**Table of density, minimum direct gap and minimum optical phonon frequency for crystals of three elements**

This table covers 6 crystals of three elements. For each it gives density, minimum direct gap and minimum optical phonon frequency, as calculated with PBE+D4 using VASP 6.6.1.

\begin{tabular}{lrrrr}
\hline
crystal & structure & density (g/cm³) & minimum direct gap (eV) & min. optical phonon at Γ (cm⁻¹) \\
\hline
RbLi2Sb & Heusler & 3.69 & 1.531 & 92.5 \\
CdZnS2 & P3m1 & 4.51 & 1.396 & 50.5 \\
CsLi2Sb & Heusler & 4.05 & 1.151 & 67.8 \\
BaAg2Se2 & I4/mmm & 6.99 & 0.823 & 51.6 \\
ZnCdSe2 & P3m1 & 5.44 & 0.702 & 35.1 \\
GaInN2 & P-4m2 & 6.57 & 0.303 & 144.0 \\
\hline
\end{tabular}

Of these crystals, RbLi2Sb has the largest minimum direct gap, at 1.531 eV. GaInN2 has the smallest minimum direct gap, at 0.303 eV. In general, the higher the density, the smaller the minimum direct gap. This does not hold for CdZnS2 and CsLi2Sb. CdZnS2 has the higher density of the two, 4.51 g/cm³ against 4.05 g/cm³. Its minimum direct gap of 1.396 eV is larger than the 1.151 eV of CsLi2Sb.